Computed Fermi velocities for crystals of space group P-6m2

This table gives calculated Fermi velocities for 17 crystals of space group P-6m2. The calculations used LAK and were run in VASP 6.6.1. Relaxation of the structures was done separately, with PBE. Unlike the other columns, the mean atomic mass needs no calculation. The formula gives it.

```
crystal  mean atomic mass (u)  mean Fermi velocity (×10⁵ m/s)
Co2NiRu                    69                            2.98
ZrCrN2                     43                            1.75
Co2NiPd                    71                            3.38
LaGePb                    140                            5.78
OsBC                       71                            5.59
HfMoN2                     76                            4.66
NbCrN2                     43                            1.84
Pd2TeSe                   105                            5.00
TaNbN2                     75                            4.21
HfVN2                      64                            3.16
ZrHfN2                     74                            6.53
HfWN2                      98                            6.23
Fe2BiP                     88                            4.05
HfTiN2                     64                            4.91
ZrTiN2                     42                            3.02
Hg2AsF                    124                            6.32
LaGaGe                     94                            4.44
```

The highest Fermi velocity belongs to ZrHfN2 (6.53 ×10⁵ m/s), the lowest Fermi velocity to ZrCrN2 (1.75 ×10⁵ m/s). Crystals with a higher Fermi velocity tend to have a higher mean atomic mass as well. ZrHfN2 and Pd2TeSe run the other way. The Fermi velocity of ZrHfN2, at 6.53 ×10⁵ m/s, is higher than the 5.00 ×10⁵ m/s of Pd2TeSe, yet the mean atomic mass of ZrHfN2 is lower, at 74 u against 105 u. Another exception is OsBC compared with Fe2BiP. Its Fermi velocity is higher, 5.59 ×10⁵ m/s against 4.05 ×10⁵ m/s. Its mean atomic mass, at 71 u, is nonetheless lower than that of Fe2BiP, at 88 u.